**Calculated density of states near the Fermi level and Fermi velocity of crystals of two elements**

Calculations with r2SCAN in Quantum ESPRESSO gave the density of states near the Fermi level and Fermi velocity of 7 crystals of two elements. The table below shows the results. The calculations used structures relaxed beforehand with PBE. The mean atomic mass comes from the formula alone, not from the calculations.

| crystal | structure | mean atomic mass (u) | DOS within 0.2 eV of the Fermi level (states/eV per atom) | mean Fermi velocity (×10⁵ m/s) |
|---|---|---|---|---|
| TaV | P2_1/m | 116 | 1.48 | 3.238 |
| VAl | P4/mmm | 39 | 0.63 | 3.918 |
| TiW | Cmmm | 116 | 1.32 | 4.075 |
| TiMo2 | Fmmm | 80 | 0.95 | 4.760 |
| MoH | P4_2/mmc | 48 | 0.51 | 5.150 |
| CoSi2 | fluorite | 38 | 0.33 | 7.831 |
| AgAu | R-3m | 152 | 0.28 | 13.781 |

The Fermi velocity ranges from 3.238 ×10⁵ m/s for TaV to 13.781 ×10⁵ m/s for AgAu. The density of states near the Fermi level and the Fermi velocity tend to move in opposite directions. A higher density of states near the Fermi level usually goes with a lower Fermi velocity. TiW goes against this tendency when set beside VAl. Its density of states near the Fermi level is higher (1.32 states/eV per atom against 0.63 states/eV per atom). Its Fermi velocity is higher (4.075 ×10⁵ m/s against 3.918 ×10⁵ m/s).